Crystals of the CdI2 type: minimum direct gap and lattice parameter c

This table covers 7 crystals of the CdI2 type. For each crystal it gives the minimum direct gap and lattice parameter c. The values come from calculations with HSE06+D3, run in VASP.

```json
[
  {"crystal": "SiS2", "minimum direct gap (eV)": 2.911, "c (Å)": 5.97},
  {"crystal": "ZrS2", "minimum direct gap (eV)": 2.573, "c (Å)": 6.00},
  {"crystal": "HfS2", "minimum direct gap (eV)": 2.829, "c (Å)": 6.02},
  {"crystal": "SnS2", "minimum direct gap (eV)": 2.831, "c (Å)": 6.08},
  {"crystal": "SiSe2", "minimum direct gap (eV)": 1.902, "c (Å)": 6.25},
  {"crystal": "HfSe2", "minimum direct gap (eV)": 2.236, "c (Å)": 6.33},
  {"crystal": "SnSe2", "minimum direct gap (eV)": 1.960, "c (Å)": 6.35}
]
```

The table shows a tendency. The minimum direct gap mostly falls as the lattice parameter c grows. SnS2 and ZrS2 form an exception. SnS2 has the larger lattice parameter c of the two, with 6.08 Å against 6.00 Å. Its minimum direct gap, however, is larger, with 2.831 eV against 2.573 eV. Of the crystals in the table, 4 contain sulfur. For these, the minimum direct gap averages 2.786 eV. For the rest, it averages 2.033 eV.